For 8 point defects in crystals that contain potassium, the gap between filled and empty levels and maximum atomic spin moment given here were calculated with PBE, using SIESTA 5.4.2.

| crystal | crystal structure | defect | gap between filled and empty levels (eV) | max. spin moment of an atom (μB) |
|---|---|---|---|---|
| KNaGeF6 | F-43m | 4.17% O | 1.008 | 0.9 |
| KSbS2 | C2/c | S-on-Sb antisite, cell of 32 atoms | 0.297 | 0.4 |
| KTaO3 | P4/mmm | N-doped, −1% biaxial strain in the (001) plane, cell of 30 atoms | 0.262 | 0.6 |
| KMg3ZnAsO3 | Amm2 | Si-doped, cell of 36 atoms | 0.099 | 0.6 |
| KBiS2 | R-3m | Bi vacancy, cell of 27 atoms | 0.000 | 0.2 |
| K2SnAs2S6 | P-3 | K vacancy, cell of 32 atoms | 0.000 | 0.1 |
| K4Li2AsP | Amm2 | Li vacancy, −3% biaxial strain in the (001) plane, cell of 31 atoms | 0.000 | 0.4 |
| KBa4Sb3O | Fmmm | La-doped, cell of 36 atoms | 0.000 | 0.1 |

A tendency can be seen for the maximum atomic spin moment to be larger in those crystals whose gap between filled and empty levels is larger. The tendency does not hold for the S-on-Sb antisite in KSbS2 and Si-doped KMg3ZnAsO3. With a gap between filled and empty levels of 0.297 eV, the S-on-Sb antisite in KSbS2 exceeds Si-doped KMg3ZnAsO3 (0.099 eV) in this respect, but its maximum atomic spin moment of 0.4 μB is smaller than that of Si-doped KMg3ZnAsO3, which is 0.6 μB.